# Table of elastic constant C44, Young's modulus, elastic constant C13 and elastic constant C11 for crystals that contain silicon

All values in the table below are results of calculations with PET-MAD-S 1.6+D3(BJ) in UPET. They give the elastic constant C44, Young's modulus, elastic constant C13 and elastic constant C11 of 10 crystals that contain silicon.

| crystal | structure | C44 (GPa) | Young's modulus (GPa) | C13 (GPa) | C11 (GPa) |
|---|---|---|---|---|---|
| TiSi4C5 | R3m | 94.60 | 335 | 63.83 | 431 |
| SiSnC2 | R3m | 104.05 | 294 | 66.63 | 350 |
| Zn3Si2GeN6 | P31m | 81.01 | 255 | 85.29 | 326 |
| SiBPN4 | R3 | 40.12 | 241 | 105.75 | 450 |
| HfSiSe | P4/nmm | 92.57 | 178 | 72.38 | 228 |
| Zr3Si3N8 | P-6 | 36.55 | 102 | 59.31 | 141 |
| V2MoSiO10 | P-4 | 32.65 | 91 | 19.12 | 150 |
| SrSiAs2 | I-42d | 22.95 | 56 | 33.62 | 124 |
| SiSnSe3S | P3m1 | 9.43 | 51 | 10.41 | 122 |
| SiSe2 | I-42d | 34.76 | 47 | 28.57 | 52 |

The elastic constant C11 and the elastic constant C13 tend to rise together across the table. An exception is TiSi4C5 compared with Zn3Si2GeN6. Although TiSi4C5 has the higher elastic constant C11, 431 GPa against 326 GPa, its elastic constant C13 of 63.83 GPa is lower than the 85.29 GPa of Zn3Si2GeN6. Another case of this kind concerns V2MoSiO10 and SrSiAs2. Although the elastic constant C11 of V2MoSiO10 (150 GPa) is higher than that of SrSiAs2 (124 GPa), the elastic constant C13 of V2MoSiO10, 19.12 GPa, is lower than the 33.62 GPa found for SrSiAs2. Of the crystals listed, 3 contain nitrogen. Their mean elastic constant C13 is 83.45 GPa, while that of the others is 42.08 GPa. Of all crystals listed, SiBPN4 has the highest elastic constant C13 (105.75 GPa) and SiSnSe3S the lowest (10.41 GPa). The calculations do not show which of these crystals can actually be prepared. Some have been described only theoretically.